The calculations used vdW-DF-cx as implemented in SIESTA. They were carried out for 8 crystals that contain bismuth. The table gives the resulting volume per atom and minimum optical phonon frequency. Mean atomic masses come from the formulas alone. No calculation was needed for them.

| crystal | structure | mean atomic mass (u) | volume per atom (Å³) | min. optical phonon at Γ (cm⁻¹) |
|---|---|---|---|---|
| BiVO4 | Cmmm | 53.99 | 13.05 | -420 |
| TaBiO4 | Cmmm | 75.65 | 14.39 | -103 |
| LiBiSO | P4/nmm | 65.99 | 16.66 | 71 |
| LiCuBi | half-Heusler | 93.16 | 21.00 | 131 |
| NaBiS2 | R-3m | 74.02 | 24.17 | 106 |
| Ca4Bi2O | I4/mmm | 84.90 | 26.02 | 61 |
| GaInBi2 | R-3m | 150.63 | 28.48 | 49 |
| BiSbBr6 | C2 | 101.27 | 35.10 | 35 |

- No crystal in the table exceeds the minimum optical phonon frequency of LiCuBi, which is 131 cm⁻¹. None falls below that of BiVO4, which is -420 cm⁻¹.
- No clear tendency links the minimum optical phonon frequency to the volume per atom here.
- Split the table into the 4 crystals that contain oxygen and the others. The mean minimum optical phonon frequency is -98 cm⁻¹ in the first group. It is 80 cm⁻¹ in the second.

Negative entries in the phonon table stand for imaginary frequencies. An imaginary frequency means that the structure is not stable in this form.